**Crystals that contain potassium compared by density, mean nearest-neighbour distance and band gap**

Calculations with PBE+U in SIESTA give the density, mean nearest-neighbour distance and band gap shown here. The set holds 18 crystals that contain potassium. Mean atomic mass needs no calculation. The formula alone gives it.

```
crystal          structure  mean atomic mass (u)  density (g/cm³)  mean nearest-neighbour distance (Å)  band gap (eV)
K2LiFeF6             P-3m1                  25.5            2.826                               2.1632           3.51
K2MgF4              I4/mmm                  25.5            2.741                               2.2022           6.43
K2NiF6               Fm-3m                  27.9            3.098                               2.0501           2.21
KNaNiF4               I4mm                  28.1            3.166                               2.1495           4.95
KNaCoF4               I4mm                  28.1            3.078                               2.1604           3.12
K2MnF4              I4/mmm                  29.9            2.921                               2.2536           3.93
K2NiF4              I4/mmm                  30.4            3.245                               2.2057           5.34
K2CoF4              I4/mmm                  30.4            3.179                               2.2109           0.00
KZnF3     cubic perovskite                  32.3            3.865                               2.2246           4.12
RbKNiF6              F-43m                  33.0            3.442                               2.0661           2.26
K2NiO2              I4/mmm                  33.8            2.739                               2.1358           2.41
KNaPdF4               Fmm2                  34.9            3.461                               2.2024           0.00
CsKMnF6              F-43m                  37.9            3.385                               2.1273           3.31
K2TaVO6              Fm-3m                  40.6            5.564                               2.0986           0.76
K2TaNbO6             Fm-3m                  44.8            5.713                               2.1769           1.67
K2TaNbO6               R3m                  44.8            5.646                               2.1069           2.07
K2TaSbO6             Fm-3m                  47.7            6.014                               2.1726           1.71
K2TaBiO6             Fm-3m                  56.4            6.562                               2.1961           0.00
```

As a rule, a higher mean atomic mass goes with a higher density. Some crystals may not follow it. Take K2NiO2 and KNaNiF4. K2NiO2 has the higher mean atomic mass, 33.8 u against 28.1 u. But its density is lower, 2.739 g/cm³ against 3.166 g/cm³.

Density depends on two things: mean atomic mass and volume per atom. The atoms of K2NiO2 are heavier than those of KNaNiF4. They also take up more room, 20.5 Å³ against 14.7 Å³. That makes K2NiO2 the less dense crystal. Split the table in two. The 5 crystals that contain tantalum average 5.900 g/cm³ in density, the others 3.165 g/cm³.